For 15 crystals of space group Pmm2 that contain oxygen, the minimum optical phonon frequency and volume per atom were calculated with SevenNet-l3i5. The calculations were done in SevenNet 0.13.0. The table shows the results. Unlike the other values, the mean atomic mass is not a result of the calculations. It is taken from the formula.

| crystal | mean atomic mass (u) | min. optical phonon at Γ (cm⁻¹) | volume per atom (Å³) |
|---|---|---|---|
| LiTi2AlO6 | 22.57 | −43.66 | 13.335 |
| Ca3ZnO4 | 31.20 | −160.56 | 15.474 |
| LiZr2AlO6 | 31.24 | −281.02 | 13.326 |
| Ca2NbSnO6 | 38.78 | −49.56 | 13.845 |
| SrCaZr2O6 | 40.61 | 77.47 | 14.865 |
| Zr3NbO8 | 41.21 | 69.97 | 11.607 |
| LiHf2AlO6 | 48.69 | −277.10 | 12.896 |
| TaGeSn2O8 | 51.58 | −68.85 | 11.702 |
| CaZr2PbO6 | 52.57 | 46.43 | 15.009 |
| Hf3NbO8 | 63.03 | 50.62 | 11.311 |
| ZrNb2Pb3O9 | 69.51 | −39.36 | 14.397 |
| ZrSn2Pb3O9 | 72.95 | −57.96 | 14.602 |
| HfTiPb2O6 | 73.68 | −70.60 | 13.941 |
| ZrHfPb2O6 | 78.01 | −49.10 | 14.859 |
| LaTaPb2O6 | 83.03 | −128.16 | 18.087 |

SrCaZr2O6 has a minimum optical phonon frequency of 77.47 cm⁻¹. This is the highest minimum optical phonon frequency in the table. LiZr2AlO6 has the lowest minimum optical phonon frequency, at −281.02 cm⁻¹. There is no obvious pattern linking the minimum optical phonon frequency to the volume per atom in these data. The mean minimum optical phonon frequency differs between two groups. It is −200.59 cm⁻¹ for the 3 crystals that contain lithium. It is −31.64 cm⁻¹ for the others.

The phonon frequencies are collected in the table. A frequency below zero in the table is really an imaginary frequency. It tells us that this form of the structure is not stable. The calculations say nothing about whether a crystal can be made. Some of the crystals in this list are only on paper.